Data set of sheets that contain sulfur: electron affinity, ionisation energy, effective hole mass and effective electron mass

For 7 sheets that contain sulfur we calculated the electron affinity, ionisation energy, effective hole mass and effective electron mass with rev-vdW-DF2, using CP2K, and collected the results in the table below.

```
crystal	form	electron affinity (eV)	ionisation energy (eV)	hole mass (mₑ)	electron mass (mₑ)
WMoSe3S	2 layers	3.8	4.908	1.1	0.8
WS2	2 layers	4.0	5.452	0.9	0.6
MoS2	2 layers	4.3	5.481	1.0	0.5
ZrHf3Se6S2	single layer	5.4	5.912	0.2	0.3
HfS2	2 layers	5.4	6.634	0.3	0.4
ZrHf3Se5S3	single layer	5.4	5.956	0.2	0.3
SnSeS	single layer	5.6	6.324	0.4	0.4
```

As a rule, the effective hole mass is larger where the effective electron mass is larger. This is a tendency, not a strict law. WS2 and MoS2 are an example where the tendency fails: the effective electron mass of WS2 is larger (0.6 mₑ against 0.5 mₑ), and still its effective hole mass, 0.9 mₑ, is smaller than the 1.0 mₑ found for MoS2. On average, the effective hole mass is 0.2 mₑ for the 3 crystals that contain hafnium, and 0.9 mₑ for the rest.